Values of density, band gap and lattice parameter a for 7 crystals of space group F-43m follow. They were calculated with MS2 in GPAW.

| crystal | density (g/cm³) | band gap (eV) | a (Å) |
|---|---|---|---|
| HfMnIrGe | 14.3 | 0.377 | 6.14 |
| ZrMnIrGe | 11.6 | 0.833 | 6.17 |
| TiMnIrGe | 11.5 | 0.588 | 5.96 |
| YMgAuPb | 9.4 | 0.000 | 7.15 |
| LiZrAlPd | 6.1 | 0.823 | 6.33 |
| LiMg2Ge | 2.8 | 0.000 | 6.69 |
| Ca2LiGe | 2.7 | 0.000 | 7.30 |

The series TiMnIrGe 0.588 eV, ZrMnIrGe 0.833 eV, HfMnIrGe 0.377 eV changes one element down a group without a steady change in the band gap. As the lattice parameter a rises, the band gap mostly falls. Compared with TiMnIrGe, ZrMnIrGe has the larger lattice parameter a (6.17 Å against 5.96 Å), yet its band gap of 0.833 eV is larger than the 0.588 eV of TiMnIrGe. Another exception: LiZrAlPd exceeds HfMnIrGe in lattice parameter a (6.33 Å against 6.14 Å), while its band gap of 0.823 eV is larger than the 0.377 eV of HfMnIrGe.